Computed minimum direct gap and mean nearest-neighbour distance of crystals of space group R3c that contain oxygen

Calculations with PBEsol in VASP supplied the minimum direct gap and mean nearest-neighbour distance shown for the 9 crystals of space group R3c that contain oxygen in this table.

```json
[
  {"crystal": "TiZnO3", "minimum direct gap (eV)": 2.87, "mean nearest-neighbour distance (Å)": 1.8916},
  {"crystal": "CdTiO3", "minimum direct gap (eV)": 2.47, "mean nearest-neighbour distance (Å)": 1.9420},
  {"crystal": "FeSbO3", "minimum direct gap (eV)": 0.90, "mean nearest-neighbour distance (Å)": 1.9575},
  {"crystal": "CaTiO3", "minimum direct gap (eV)": 2.86, "mean nearest-neighbour distance (Å)": 1.9701},
  {"crystal": "AlBiO3", "minimum direct gap (eV)": 2.92, "mean nearest-neighbour distance (Å)": 1.9745},
  {"crystal": "ZrMnO3", "minimum direct gap (eV)": 1.78, "mean nearest-neighbour distance (Å)": 2.0552},
  {"crystal": "YScO3", "minimum direct gap (eV)": 4.55, "mean nearest-neighbour distance (Å)": 2.0924},
  {"crystal": "LaScO3", "minimum direct gap (eV)": 4.19, "mean nearest-neighbour distance (Å)": 2.1256},
  {"crystal": "NaBiO3", "minimum direct gap (eV)": 0.54, "mean nearest-neighbour distance (Å)": 2.1406}
]
```

No crystal here exceeds NaBiO3 in mean nearest-neighbour distance, and none falls below TiZnO3, whose value of 1.8916 Å compares with 2.1406 Å for NaBiO3. Across these crystals, knowing the minimum direct gap says little about the mean nearest-neighbour distance.